Values of net spin moment per atom and work function are given for 10 films that contain nickel. All were obtained from BLYP calculations performed with SIESTA 5.4.2. Before these calculations, the structures had been relaxed with PBEsol.

```
crystal         crystal structure   film  net moment per atom (μB)  work function (eV)
FeCoNi(100)                  I4mm  4.9 Å                       1.7                3.83
NiCu(11-20)                  R-3m  3.7 Å                       0.2                3.99
FeCo2NiB2(110)               Fmm2  3.6 Å                       0.8                3.99
FeNiPd(010)                  Imm2  3.5 Å                       1.4                4.07
NiCu2Pt(010)                   Cm  6.6 Å                       0.1                4.09
Mn2CoNi(110)               P4/mmm  6.1 Å                       2.0                4.11
NiMoSi(110)          half-Heusler  9.8 Å                       0.2                4.14
Fe2CoNi(110)               P4/mmm  6.1 Å                       2.0                4.26
FeNi2Pt(110)                 Imma  4.2 Å                       1.2                4.71
CoNiPt2(110)                 Pmmm  8.6 Å                       0.8                4.75
```

The 5 crystals that contain cobalt have a mean net spin moment per atom of 1.5 μB, the others a mean of 0.6 μB. The values show no systematic dependence of the work function on the net spin moment per atom.